This table lists 10 films that contain copper with their mean nearest-neighbour distance and surface energy. All values were calculated with MACE-MPA-0 in MACE.

```
crystal            crystal structure    film  mean nearest-neighbour distance (Å)  surface energy (J/m²)
Co2CuAg(110)                    P4mm   3.8 Å                               2.3971                    1.6
CuPt(11-20)                     R-3m   9.5 Å                               2.6152                    1.9
Cu2O(111)                      Pn-3m   4.8 Å                               1.8526                    0.8
Ni2Cu3(110)                   I4/mmm   3.5 Å                               2.4107                    1.7
CuP2(001)                     P2_1/c  10.5 Å                               2.2049                    0.9
CuPd(110)                  CsCl type  12.8 Å                               2.6070                    1.3
AlCu(010)                     P2_1/m   5.4 Å                               2.4378                    1.2
CaZrCu2Sn2(11-20)                R3m   4.5 Å                               2.6877                    1.0
Cu3Sn(100)                      Pmmn   8.5 Å                               2.6531                    0.8
Cu2AgSn(010)                  P2_1/m   4.5 Å                               2.6434                    0.7
```

Knowing the surface energy of a crystal here says little about its mean nearest-neighbour distance.